Computed minimum direct gap and electron affinity of films with (110) faces

Below are 11 films with (110) faces with their minimum direct gap and electron affinity. The values were calculated with PBE+D3, using GPAW 26.7.0. Before these calculations, the structures were relaxed with PBEsol, a different method.

| crystal | crystal structure | film | minimum direct gap (eV) | electron affinity (eV) |
|---|---|---|---|---|
| LiCl(110) | rock salt | 12.6 Å | 5.21 | 1.2 |
| SnC(110) | zinc blende | 8.9 Å, H-capped | 1.83 | 2.7 |
| ZnCl2(110) | I-42d | 5.8 Å | 4.36 | 3.0 |
| MgCdSe2(110) | I-42d | 4.2 Å | 2.45 | 3.6 |
| CdTe(110) | zinc blende | 9.2 Å | 1.48 | 3.8 |
| ZnSe(110) | – | 12 Å, Se at the surface | 1.83 | 3.8 |
| Ga2AsP(110) | I-42d | 13.7 Å | 1.24 | 4.3 |
| InAs(110) | zinc blende | 6.4 Å | 0.89 | 4.5 |
| ZnSnSbP(110) | – | 9 Å, P at the surface | 0.52 | 4.5 |
| CdO(110) | zinc blende | 7.2 Å | 0.63 | 5.1 |
| AlAs(110) | zinc blende | 6.0 Å | 0.55 | 5.1 |

Of the crystals in the table, LiCl(110) has the largest minimum direct gap, 5.21 eV, and ZnSnSbP(110) the smallest minimum direct gap, 0.52 eV. The minimum direct gap and the electron affinity mostly run opposite: where the minimum direct gap is larger, the electron affinity tends to be smaller.

CdO(110) and ZnSnSbP(110) go against this. The minimum direct gap of CdO(110) is larger (0.63 eV against 0.52 eV), but its electron affinity is larger (5.1 eV against 4.5 eV). The 3 crystals that contain arsenic have a mean minimum direct gap of 0.89 eV. For the others the mean is 2.29 eV.